Calculated density of states near the Fermi level and work function for sheets that contain tantalum

The density of states near the Fermi level and work function given here for 6 sheets that contain tantalum are results of LDA calculations carried out with GPAW 26.7.0 with local orbitals. The calculations were based on structures previously relaxed with r2SCAN+D3(BJ).

```
crystal            form  DOS within 0.2 eV of the Fermi level (states/eV per atom)  work function (eV)
TaSnS4         2 layers                                                        0.4                 5.8
HfTaTe4        4 layers                                                        0.5                 4.7
TaS2           2 layers                                                        0.8                 6.3
TaNbPdS6   single layer                                                        0.2                 5.9
TaMoSe4        2 layers                                                        0.6                 5.8
TaMoSe2S2      2 layers                                                        0.6                 5.8
```

The highest density of states near the Fermi level in the table is found for TaS2 (0.8 states/eV per atom), the lowest for TaNbPdS6 (0.2 states/eV per atom). No clear relation between the work function and the density of states near the Fermi level is seen in this table.